This table covers 17 crystals that contain lutetium. Listed are minimum direct gaps, calculated at the HSE06 level with VASP. The calculations used structures previously relaxed with PBE. Mean atomic mass comes directly from the chemical formula, not from the calculations.

```json
[
  {"crystal": "Lu2GaInO6", "structure": "P-6m2", "minimum direct gap (eV)": 3.938, "mean atomic mass (u)": 63},
  {"crystal": "LaLu2YO6", "structure": "R32", "minimum direct gap (eV)": 5.496, "mean atomic mass (u)": 67},
  {"crystal": "Li2LuInI6", "structure": "Fm-3m", "minimum direct gap (eV)": 2.889, "mean atomic mass (u)": 107},
  {"crystal": "LuNbO4", "structure": "P-4m2", "minimum direct gap (eV)": 3.409, "mean atomic mass (u)": 55},
  {"crystal": "La3LuO6", "structure": "Pm", "minimum direct gap (eV)": 5.569, "mean atomic mass (u)": 69},
  {"crystal": "LuBiO3", "structure": "P3m1", "minimum direct gap (eV)": 3.003, "mean atomic mass (u)": 86},
  {"crystal": "La2LuYO6", "structure": "P3m1", "minimum direct gap (eV)": 5.180, "mean atomic mass (u)": 64},
  {"crystal": "LuHS", "structure": "P4/nmm", "minimum direct gap (eV)": 1.253, "mean atomic mass (u)": 69},
  {"crystal": "LuAlO3", "structure": "R3m", "minimum direct gap (eV)": 5.394, "mean atomic mass (u)": 50},
  {"crystal": "LuTa2AlSe8", "structure": "Cm", "minimum direct gap (eV)": 1.103, "mean atomic mass (u)": 100},
  {"crystal": "LuScAl2O6", "structure": "P-3m1", "minimum direct gap (eV)": 5.926, "mean atomic mass (u)": 37},
  {"crystal": "LuScTa2O8", "structure": "P2", "minimum direct gap (eV)": 5.697, "mean atomic mass (u)": 59},
  {"crystal": "LuY3O6", "structure": "R3", "minimum direct gap (eV)": 6.087, "mean atomic mass (u)": 54},
  {"crystal": "Lu2ScAlO6", "structure": "R3", "minimum direct gap (eV)": 6.466, "mean atomic mass (u)": 52},
  {"crystal": "LuSc2AlO6", "structure": "R3", "minimum direct gap (eV)": 6.368, "mean atomic mass (u)": 39},
  {"crystal": "K2LuAgCl6", "structure": "Fm-3m", "minimum direct gap (eV)": 5.528, "mean atomic mass (u)": 57},
  {"crystal": "La2LuAlO6", "structure": "R-3", "minimum direct gap (eV)": 6.416, "mean atomic mass (u)": 58}
]
```

Minimum direct gap is largest for Lu2ScAlO6 (6.466 eV) and smallest for LuTa2AlSe8 (1.103 eV). Crystals with a higher mean atomic mass mostly have a smaller minimum direct gap. Compare La3LuO6 and LuNbO4: La3LuO6 has the higher mean atomic mass (69 u, 55 u), yet its minimum direct gap of 5.569 eV is larger than that of LuNbO4, 3.409 eV. La2LuAlO6 and LuAlO3 also break the tendency. La2LuAlO6 has the higher mean atomic mass of the two, 58 u against 50 u, but its minimum direct gap of 6.416 eV is larger than the 5.394 eV of LuAlO3. Averaged over the 13 crystals that contain oxygen, minimum direct gap is 5.304 eV. Over the other crystals it is 2.693 eV. The calculations do not establish that all listed crystals can be made. Some exist only on paper.